# Calculated volume per atom and lattice thermal conductivity at 300 K of crystals of space group Amm2

This entry collects volume per atom and lattice thermal conductivity at 300 K for 8 crystals of space group Amm2. The values come from r2SCAN calculations carried out in the unnamed plane-wave code.

```
crystal      volume per atom (Å³)  lattice thermal conductivity at 300 K (W/(m K))
Al3InSb4                   30.795                                             22.1
AlGa3Sb4                   28.996                                             35.5
Al2In2BiAs3                27.713                                             11.0
Al2Ga2SbAs3                24.367                                             29.5
Ga3AlAs4                   22.786                                             34.9
Si7Sn                      21.782                                             49.7
AlGa3P4                    20.339                                             52.0
Al3InN4                    11.633                                             82.8
```

There is a broad tendency for the lattice thermal conductivity at 300 K to fall as the volume per atom rises, with some exceptions. AlGa3Sb4 does not follow this pattern: its volume per atom is larger than that of Al2Ga2SbAs3 (28.996 Å³ against 24.367 Å³), yet its lattice thermal conductivity at 300 K is higher (35.5 W/(m K) against 29.5 W/(m K)). Of the crystals listed, Al3InSb4 has the largest volume per atom (30.795 Å³) and Al3InN4 the smallest (11.633 Å³).